Crystals that contain nitrogen, calculated band gap, minimum optical phonon frequency, maximum zone-centre phonon frequency without LO shift and volume per atom

Calculated values of band gap, minimum optical phonon frequency, maximum zone-centre phonon frequency without LO shift and volume per atom are given below for 9 crystals that contain nitrogen. All calculations used r2SCAN and were run in VASP.

| crystal | structure | band gap (eV) | min. optical phonon at Γ (cm⁻¹) | max. phonon at Γ, no LO shift (cm⁻¹) | volume per atom (Å³) |
|---|---|---|---|---|---|
| In4Sb3N | P-43m | 0.00 | 46.9 | 395 | 29.2 |
| Ti2N | I4_1/amd | 0.00 | 215.4 | 630 | 12.6 |
| RbN2 | I4/mmm | 0.00 | 172.8 | 2003 | 21.4 |
| BaN2 | I4/mmm | 0.00 | 220.8 | 1606 | 18.4 |
| YSc5N6 | P4/mmm | 0.32 | 121.1 | 670 | 12.1 |
| Sc5AlN6 | P4/mmm | 0.40 | -136.7 | 807 | 11.0 |
| Y2Al3N5 | I4/mmm | 0.74 | -300.9 | 887 | 11.3 |
| Y2GaN3 | I4/mmm | 1.16 | -250.2 | 733 | 13.3 |
| AgNO2 | Imm2 | 1.45 | 37.2 | 1321 | 13.3 |

For minimum optical phonon frequency, the extremes are BaN2 at 220.8 cm⁻¹ and Y2Al3N5 at -300.9 cm⁻¹, the former being the highest and the latter the lowest in the table. On the whole, crystals with a larger band gap have a lower minimum optical phonon frequency. Compare AgNO2 with Y2Al3N5: band gap 1.45 eV against 0.74 eV, minimum optical phonon frequency 37.2 cm⁻¹ against -300.9 cm⁻¹. Here the larger band gap comes with a higher minimum optical phonon frequency, contrary to the tendency. A negative figure in the phonon frequency column marks an imaginary frequency. It follows that the structure is not stable in its present form.